Each row gives one of 12 films that contain scandium. The columns hold the mean nearest-neighbour distance, band gap and ionisation energy, as calculated with PBE in VASP.

| crystal | crystal structure | film | mean nearest-neighbour distance (Å) | band gap (eV) | ionisation energy (eV) |
|---|---|---|---|---|---|
| LaYSc2In2N6(110) | – | 10 Å, La at the surface | 2.242 | 0.479 | 2.896 |
| Y2ScAlN4(11-20) | R-3m | 8.2 Å | 2.127 | 0.485 | 3.015 |
| Y2Sc3N5(010) | Immm | 9.4 Å | 2.242 | 0.198 | 3.311 |
| YSc4N5(001) | I4/m | 9.2 Å | 2.217 | 0.168 | 3.383 |
| ScCoTe(110) | half-Heusler | 4.3 Å | 2.366 | 0.219 | 3.472 |
| Sc5InN6(010) | C2/m | 14.5 Å | 2.168 | 0.525 | 3.597 |
| Sc4InN5(100) | I4/m | 7.2 Å | 2.119 | 1.621 | 3.889 |
| YSc2AlIn2N6(110) | – | 10 Å, Al at the surface | 2.116 | 0.524 | 4.444 |
| ScInN2(10-10) | R-3m | 3.8 Å | 2.138 | 0.409 | 4.448 |
| ScInO3(100) | C2/m | 17.5 Å | 2.070 | 1.988 | 6.131 |
| ScGaO3(11-20) | R3c | 10.5 Å | 1.946 | 2.657 | 6.794 |
| ScNbO4(001) | I4_1/a | 10.6 Å | 1.922 | 3.282 | 7.605 |

Where the mean nearest-neighbour distance is larger, the band gap is mostly smaller. ScCoTe(110) and YSc4N5(001) do not fit the tendency. The mean nearest-neighbour distance is 2.366 Å for ScCoTe(110) and 2.217 Å for YSc4N5(001). The band gap is 0.219 eV for ScCoTe(110) and 0.168 eV for YSc4N5(001), so the band gap of ScCoTe(110) is larger. One more exception comes from Sc5InN6(010) and Y2ScAlN4(11-20). Although the mean nearest-neighbour distance of Sc5InN6(010) is larger at 2.168 Å, compared with 2.127 Å for Y2ScAlN4(11-20), the band gap of Sc5InN6(010) is larger at 0.525 eV, compared with 0.485 eV for Y2ScAlN4(11-20). The mean nearest-neighbour distance ranges from 1.922 Å for ScNbO4(001) to 2.366 Å for ScCoTe(110).